The table lists the mean nearest-neighbour distance and surface energy of 14 films with (110) faces. All values were calculated with PBE in the unnamed code.

| crystal | crystal structure | film | mean nearest-neighbour distance (Å) | surface energy (J/m²) |
|---|---|---|---|---|
| TiO2(110) | C2/m | 10.7 Å | 1.8308 | 0.6 |
| SnSe2(110) | I-42d | 22.3 Å | 2.5446 | 0.4 |
| TiAlCu2(110) | P4mm | 8.3 Å | 2.5079 | 1.5 |
| ZrOs(110) | CsCl type | 11.6 Å | 2.7808 | 2.4 |
| ScAuSn(110) | half-Heusler | 16.1 Å | 2.7905 | 1.3 |
| TiTa3(110) | Fm-3m | 7.0 Å | 2.7758 | 2.2 |
| Na2CdSi(110) | F-43m | 4.9 Å | 2.8040 | 0.2 |
| MgZn2O3(110) | Cmc2_1 | 9.7 Å | 1.9349 | 1.0 |
| InAs(110) | zinc blende | 15.3 Å | 2.6645 | 0.5 |
| GaAs(110) | zinc blende | 16.3 Å | 2.4749 | 0.6 |
| Ta3Mo3N4(110) | P4mm | 8.6 Å | 2.0986 | 2.0 |
| Co(110) | fcc | 10.0 Å | 2.4058 | 2.5 |
| AlN(110) | zinc blende | 15.6 Å | 1.8760 | 2.2 |
| Sb4Te3Se3(110) | C2/m | 10.5 Å | 2.7745 | 0.2 |

The mean nearest-neighbour distance and the surface energy show no clear relation in this table.